PBEsol calculations in VASP give the outward shift of the neighbours, gap between filled and empty levels and maximum shift of a host atom shown below for 15 point defects in crystals that contain zinc.

| crystal | crystal structure | defect | mean outward shift of neighbours (Å) | gap between filled and empty levels (eV) | max. shift of a host atom (Å) |
|---|---|---|---|---|---|
| Mg5ZnO6 | Cmmm | O vacancy (site 2 of 4), cell of 23 atoms | 0.012 | 1.55 | 0.02 |
| MgZnGa4O8 | F-43m | Zn-on-Ga antisite, cell of 28 atoms | 0.051 | 0.00 | 0.06 |
| NaZnAs | P4/nmm | As-on-Na antisite, cell of 24 atoms | -0.021 | 0.00 | 0.06 |
| ZnCd3Te3Se | R3m | Cd-on-Zn antisite, cell of 32 atoms | 0.124 | 0.37 | 0.16 |
| Mg6ZnCdO8 | P4/mmm | Mg vacancy (site 1 of 3), cell of 31 atoms | 0.142 | 0.00 | 0.22 |
| ZnCdO2 | P3m1 | Cd-on-Zn antisite (site 2 of 3), cell of 36 atoms | 0.186 | 0.00 | 0.22 |
| Zn4Te2SeS | P-42m | Te-on-S antisite, cell of 32 atoms | 0.236 | 1.01 | 0.24 |
| ZnIn4CdO8 | F-43m | In vacancy, cell of 27 atoms | 0.204 | 0.00 | 0.26 |
| ZnSiN2 | P3m1 | N vacancy (next to 1 Si), −0.75% biaxial strain in the (0001) plane, cell of 35 atoms | -0.011 | 0.00 | 0.27 |
| ZnHg2Te2S | Imm2 | Zn vacancy, cell of 29 atoms | -0.035 | 0.00 | 0.32 |
| Zn2AlGa3O8 | R-3m | O vacancy (next to 1 Al, 2 Ga and 1 Zn), cell of 27 atoms | -0.086 | 1.55 | 0.34 |
| ZnS | P6_3mc | S vacancy (site 2 of 2), +1.6% biaxial strain in the (0001) plane, cell of 31 atoms | -0.134 | 1.53 | 0.63 |
| Zn2SeS | R3m | Se vacancy (site 1 of 2), cell of 31 atoms | -0.174 | 1.42 | 0.69 |
| MgZnCdO3 | Cmc2_1 | O vacancy (next to 1 Cd, 1 Mg and 2 Zn), cell of 23 atoms | -0.039 | 1.05 | 0.73 |
| HfZn2SnO6 | R3 | O vacancy (3-fold site), cell of 39 atoms | -0.244 | 2.09 | 1.06 |

Broadly, a crystal with a larger maximum shift of a host atom has a smaller outward shift of the neighbours. Compared with the O vacancy in Mg5ZnO6, the Te-on-S antisite in Zn4Te2SeS has a larger maximum shift of a host atom (0.24 Å, 0.02 Å) and still a larger outward shift of the neighbours (0.236 Å, 0.012 Å). The In vacancy in ZnIn4CdO8 is another exception: its maximum shift of a host atom is larger than that of the As-on-Na antisite in NaZnAs (0.26 Å against 0.06 Å), yet its outward shift of the neighbours is larger (0.204 Å against -0.021 Å). With 1.06 Å, the O vacancy in HfZn2SnO6 tops the table in maximum shift of a host atom. At the bottom is the O vacancy in Mg5ZnO6, with 0.02 Å.